### Computed minimum direct gap, ionisation energy and electron affinity of films with (11-20) faces

The values of minimum direct gap, ionisation energy and electron affinity in the table come from PBEsol calculations in VASP on 13 films with (11-20) faces. We take the crystal structures as relaxed with r2SCAN and do not relax them again.

```
crystal	crystal structure	film	minimum direct gap (eV)	ionisation energy (eV)	electron affinity (eV)
PbSbAsO6(11-20)	P312	10.4 Å	2.593	7.159	4.6
LiTaO3(11-20)	R3c	5.2 Å	3.924	6.312	2.4
MgCdSe2(11-20)	R3m	8.6 Å	1.945	6.010	4.1
CsGeCl3(11-20)	R3m	3.9 Å	3.405	5.700	2.3
Si2GeSn(11-20)	P3m1	4.1 Å, H-capped	2.837	5.450	3.0
B2PN(11-20)	R3m	5.8 Å	1.154	5.378	4.2
MgO(11-20)	wurtzite	5.0 Å	2.767	5.353	2.6
AlBPN(11-20)	P3m1	6.3 Å	1.844	5.302	3.5
CdSiSbN(11-20)	P3m1	5.9 Å	0.952	4.915	4.1
Ge2SnTe2Se(11-20)	P3m1	4.2 Å	1.035	4.825	4.0
ScInN2(11-20)	P3m1	8.9 Å	1.280	4.612	3.4
BaCd2P2(11-20)	P-3m1	8.9 Å	0.721	3.875	3.2
Rb2PtC2(11-20)	P-3m1	5.5 Å	1.121	1.212	0.6
```

- Where the minimum direct gap is larger, the ionisation energy is usually higher too.
- CsGeCl3(11-20) and PbSbAsO6(11-20) run against this tendency: CsGeCl3(11-20) has the larger minimum direct gap of the two (3.405 eV against 2.593 eV), yet its ionisation energy, 5.700 eV, is lower than that of PbSbAsO6(11-20), 7.159 eV.
- The 3 crystals that contain oxygen have a mean minimum direct gap of 3.095 eV, the others one of 1.629 eV.
- Of all entries, LiTaO3(11-20) has the largest minimum direct gap, at 3.924 eV, and BaCd2P2(11-20) has the smallest, at 0.721 eV.